## Calculated density, mean nearest-neighbour distance and formation energy for crystals that contain rhenium

For 14 crystals that contain rhenium, we calculated the density, mean nearest-neighbour distance and formation energy with PBEsol in VASP, and the results are collected below. The mean atomic mass is not a calculated result. It follows directly from the chemical formula.

\begin{tabular}{lrrrr}
\hline
crystal & density (g/cm³) & mean nearest-neighbour distance (Å) & mean atomic mass (u) & formation energy (eV/atom) \\
\hline
CrReW2O12 (Imm2) & 6.16 & 1.7852 & 49.87 & -1.86 \\
CuReO4 (Fd-3m) & 6.60 & 1.7938 & 52.29 & -1.23 \\
CuAuRe2O8 (I-4) & 8.18 & 1.8397 & 63.41 & -1.03 \\
ReW2O9 (P4/mmm) & 7.07 & 1.8895 & 58.16 & -2.01 \\
RbReN2F2 (C2/c) & 5.55 & 1.9881 & 56.28 & -1.08 \\
Ca3MnReO7 (I4mm) & 5.53 & 2.0106 & 39.45 & -2.39 \\
LiRePb2O6 (Fm-3m) & 9.51 & 2.0863 & 70.35 & -1.54 \\
Ca2ScReO6 (Fm-3m) & 5.46 & 2.1128 & 40.73 & -2.65 \\
Ca3MnReSe7 (I4mm) & 5.29 & 2.5880 & 76.18 & -0.82 \\
LaRe3Si2 (P6/mmm) & 12.24 & 2.6408 & 125.62 & -0.26 \\
GaRe3 (I4/mmm) & 18.10 & 2.6717 & 157.09 & 0.26 \\
ZrVRe (Imma) & 11.01 & 2.7417 & 109.46 & -0.37 \\
ZrNbRe2 (C2/m) & 14.07 & 2.7546 & 139.14 & -0.11 \\
SrReBiSb (I4/mmm) & 9.69 & 2.9610 & 151.14 & 0.01 \\
\hline
\end{tabular}

SrReBiSb has the largest mean nearest-neighbour distance in the table, at 2.9610 Å, while CrReW2O12 has the smallest mean nearest-neighbour distance, at 1.7852 Å. On the whole, crystals with a higher mean atomic mass also have a larger mean nearest-neighbour distance, though the trend is not strict. This does not hold for CuAuRe2O8 and Ca2ScReO6. The mean atomic mass of CuAuRe2O8 is higher (63.41 u against 40.73 u), but its mean nearest-neighbour distance of 1.8397 Å is smaller than the 2.1128 Å of Ca2ScReO6. CuReO4 and Ca3MnReO7 go against the tendency as well. With 52.29 u, CuReO4 has the higher mean atomic mass (the figure for Ca3MnReO7 is 39.45 u), but at 1.7938 Å its mean nearest-neighbour distance is smaller than that of Ca3MnReO7, 2.0106 Å.

These results say nothing about whether every crystal here can actually be made. Some are known only from calculations.